Calculated values of electron affinity, ionisation energy, mean nearest-neighbour distance and minimum direct gap for 14 films that contain lanthanum are given below. All runs used r2SCAN in the unnamed plane-wave code.

| crystal | crystal structure | film | electron affinity (eV) | ionisation energy (eV) | mean nearest-neighbour distance (Å) | minimum direct gap (eV) |
|---|---|---|---|---|---|---|
| La5Bi5Se2O18(001) | – | 10 Å, Se at the surface | 5.4 | 5.9 | 2.170 | 0.54 |
| LaBiO4(001) | C2/c | 8.3 Å | 4.7 | 5.9 | 2.128 | 1.26 |
| LaBiTeO2(100) | I4mm | 6.1 Å | 4.2 | 4.6 | 2.448 | 0.41 |
| La5As4P(010) | Immm | 9.1 Å | 3.6 | 3.8 | 3.028 | 0.15 |
| LaAs2(001) | P2_1/c | 20.3 Å | 3.3 | 3.7 | 2.668 | 0.62 |
| LiLaTiO4(100) | P4/nmm | 9.4 Å | 2.4 | 5.2 | 2.017 | 2.81 |
| La2MgHfO6(11-20) | R-3 | 8.6 Å | 1.8 | 6.0 | 2.084 | 4.17 |
| LaAlO3(11-20) | R-3c | 5.4 Å | 1.8 | 5.9 | 1.941 | 4.24 |
| LaZnPO(101) | P4/nmm | 10.9 Å | 1.6 | 2.9 | 2.350 | 1.33 |
| LaBC(100) | I4mm | 8.0 Å | 1.3 | 1.9 | 1.834 | 0.82 |
| LaOF(0001) | R-3m | 13.4 Å | 1.3 | 5.8 | 2.455 | 4.48 |
| LaClO(100) | P4/nmm | 12.4 Å | 1.3 | 5.9 | 2.574 | 4.76 |
| KLaHf2O6(100) | I-42m | 5.7 Å | 1.3 | 5.5 | 2.097 | 4.35 |
| LaYO3(11-20) | P-3m1 | 3.8 Å | 1.2 | 4.5 | 2.183 | 3.32 |

The largest minimum direct gap in the table was found for LaClO(100), at 4.76 eV. The smallest minimum direct gap was that of La5As4P(010), at 0.15 eV. The table showed a tendency for the minimum direct gap to be smaller in crystals whose electron affinity was larger. La2MgHfO6(11-20) and LaBC(100) were one exception. Although La2MgHfO6(11-20) had the larger electron affinity (1.8 eV, against 1.3 eV for LaBC(100)), its minimum direct gap of 4.17 eV was larger than the 0.82 eV of LaBC(100). The mean minimum direct gap was 2.88 eV among the 11 crystals that contain oxygen and 0.53 eV among the rest.